**A table of crystals that contain potassium and their density and mean nearest-neighbour distance**

This table collects 8 crystals that contain potassium together with their density and mean nearest-neighbour distance. The values come from calculations with PET-OMAD-S, run in UPET 0.3.1. Unlike the other columns, the mean atomic mass is not calculated from the crystal structure but from the formula alone.

| crystal | structure | density (g/cm³) | mean nearest-neighbour distance (Å) | mean atomic mass (u) |
|---|---|---|---|---|
| KNa2S3 | Amm2 | 2.030 | 2.5421 | 30.2 |
| K2S3 | Cmc2_1 | 2.217 | 2.5076 | 34.9 |
| KCl | CsCl type | 2.371 | 3.2367 | 37.3 |
| K4Na4Si3GeAs8 | C2 | 3.092 | 2.7157 | 50.2 |
| KCdCl3 | cubic perovskite | 3.123 | 2.7918 | 51.6 |
| KNa3Br4 | Pm-3m | 3.082 | 3.0652 | 53.5 |
| K10Au2As3P | P3m1 | 3.263 | 2.9575 | 65.0 |
| CsKI2 | P4/mmm | 3.514 | 3.6883 | 106.5 |

Crystals with a higher mean atomic mass mostly have a larger mean nearest-neighbour distance as well. Here is one case that does not fit: the mean atomic mass is 51.6 u for KCdCl3 and 37.3 u for KCl, while the mean nearest-neighbour distance is 2.7918 Å for KCdCl3 and 3.2367 Å for KCl, so KCdCl3 has the smaller mean nearest-neighbour distance of the two. The mean nearest-neighbour distance runs from 2.5076 Å for K2S3 up to 3.6883 Å for CsKI2.